Computed values of volume per atom and density of states near the Fermi level in crystals of space group P4/nmm

Below are volume per atom and density of states near the Fermi level for 9 crystals of space group P4/nmm. Every value is a calculated result. The calculations used PBE and were run in VASP.

| crystal | volume per atom (Å³) | DOS within 0.2 eV of the Fermi level (states/eV per atom) |
|---|---|---|
| TiNi | 13.7 | 1.230 |
| LaPt2SiGe | 19.1 | 0.552 |
| LaPt2Si2 | 18.5 | 0.525 |
| BaMnGe | 29.6 | 0.509 |
| LaZn2SnAs | 22.6 | 0.351 |
| YAuAs2 | 20.6 | 0.323 |
| YAgAs2 | 20.7 | 0.286 |
| AlWN | 12.5 | 0.278 |
| YCuAs2 | 19.0 | 0.257 |

The density of states near the Fermi level ranges from 0.257 states/eV per atom for YCuAs2 to 1.230 states/eV per atom for TiNi. No clear tendency links the density of states near the Fermi level to the volume per atom in these data. The series YCuAs2 0.257 states/eV per atom, YAgAs2 0.286 states/eV per atom, YAuAs2 0.323 states/eV per atom replaces one element by the next one down its group. Each step raises the density of states near the Fermi level. The mean density of states near the Fermi level is 0.304 states/eV per atom for the 4 crystals that contain arsenic and 0.619 states/eV per atom for all others. The volumes here come from PBE, which usually gives slightly larger values than measured. The densities are slightly too low as a consequence.